**A table of crystals of space group Cmmm with their effective electron mass, minimum direct gap and minimum optical phonon frequency**

Here are 6 crystals of space group Cmmm together with their effective electron mass, minimum direct gap and minimum optical phonon frequency. These values are calculated, not measured: the method is PBE, and the program is CP2K 2026.2.

\begin{tabular}{lrrr}
\hline
crystal & electron mass (mₑ) & minimum direct gap (eV) & min. optical phonon at Γ (cm⁻¹) \\
\hline
La2ScAl3O9 & 0.8 & 2.425 & -227.24 \\
ZrTeO4 & 0.4 & 1.755 & -214.40 \\
BaCa2Ti3O9 & 0.6 & 2.006 & -178.03 \\
La2Al3BiO9 & 0.7 & 3.227 & -95.46 \\
Sr2Br2O & 0.3 & 3.565 & -30.66 \\
Sr2I2O & 0.6 & 2.652 & -27.94 \\
\hline
\end{tabular}

As a rule, minimum direct gap and minimum optical phonon frequency move together in this table. A larger minimum direct gap tends to come with a higher minimum optical phonon frequency, though not in every case. Compare La2ScAl3O9 and ZrTeO4. La2ScAl3O9 has the larger minimum direct gap, 2.425 eV against 1.755 eV. But its minimum optical phonon frequency, -227.24 cm⁻¹, is lower than the -214.40 cm⁻¹ of ZrTeO4. The highest minimum optical phonon frequency in the table belongs to Sr2I2O (-27.94 cm⁻¹). The lowest belongs to La2ScAl3O9 (-227.24 cm⁻¹). Before going on, check the phonon frequencies for negative values. A negative value here means the frequency is imaginary, and that in turn means the structure is not stable in this form. Some of the crystals in this list exist only on paper. Calculations of this kind do not settle whether all of them can be made.